Crystals with the half-Heusler structure compared by density and lattice parameter a

For 12 crystals with the half-Heusler structure we calculated density and lattice parameter a with r2SCAN, using VASP 6.6.1, and collected the results in the table.

```
crystal  density (g/cm³)  a (Å)
TaTlPt             15.57   6.28
MgCuSb              5.88   6.19
HfCoSb              9.84   6.23
MgAuSb              8.40   6.47
TaFeSb             11.50   5.92
MgAgSb              6.12   6.51
ZnPtSi              9.77   5.81
LaPdSn              7.48   6.86
AlCuPt             10.20   5.71
LiGaSi              3.47   5.85
VNiAs               7.03   5.59
LiInSi              4.12   6.23
```

For the density, the two ends of the table are LiGaSi at 3.47 g/cm³ and TaTlPt at 15.57 g/cm³. Sorting the crystals by density leaves the lattice parameters a without a clear trend.

The density grows steadily along MgCuSb 5.88 g/cm³, MgAgSb 6.12 g/cm³, MgAuSb 8.40 g/cm³, where a single element is replaced by the next one down its group. Averaged over the 3 crystals that contain platinum, the density is 11.85 g/cm³, against 7.09 g/cm³ for the rest.